# Calculated ionisation energy, band gap and electron affinity of films with (11-20) faces that contain tellurium

For 10 films with (11-20) faces that contain tellurium, the ionisation energy, band gap and electron affinity were calculated with HSE06@PBE using GPAW, and the results are given below. Before these calculations, all structures had been relaxed with PBE.

| crystal | crystal structure | film | ionisation energy (eV) | band gap (eV) | electron affinity (eV) |
|---|---|---|---|---|---|
| Zn2CdTe3(11-20) | P3m1 | 4.5 Å | 5.9 | 2.9 | 3.03 |
| ZnTe(11-20) | wurtzite | 8.7 Å | 5.9 | 2.8 | 3.08 |
| CdTe(11-20) | wurtzite | 4.7 Å | 6.0 | 2.9 | 3.17 |
| ZnCdTeSe(11-20) | P3m1 | 4.4 Å | 6.4 | 3.1 | 3.25 |
| Cd2TeSe(11-20) | P3m1 | 4.5 Å | 6.2 | 2.9 | 3.37 |
| Cd3Te2Se(11-20) | P3m1 | 4.6 Å | 6.0 | 2.6 | 3.41 |
| ZnCdTe2(11-20) | R3m | 9.0 Å | 5.7 | 2.2 | 3.54 |
| MgCd2Te3(11-20) | P3m1 | 9.3 Å | 5.9 | 2.3 | 3.59 |
| Ge2SnTeSe2(11-20) | P3m1 | 4.2 Å | 5.3 | 1.5 | 3.74 |
| Ge2SnTe2Se(11-20) | P3m1 | 8.4 Å | 5.0 | 1.1 | 3.93 |

The band gap ranges from 1.1 eV for Ge2SnTe2Se(11-20) to 3.1 eV for ZnCdTeSe(11-20). In this table, ionisation energy and band gap tend to rise together. Compare Cd3Te2Se(11-20) and Zn2CdTe3(11-20): the ionisation energy is 6.0 eV for Cd3Te2Se(11-20) and 5.9 eV for Zn2CdTe3(11-20), yet the band gap of Cd3Te2Se(11-20), 2.6 eV, is smaller than that of Zn2CdTe3(11-20), 2.9 eV.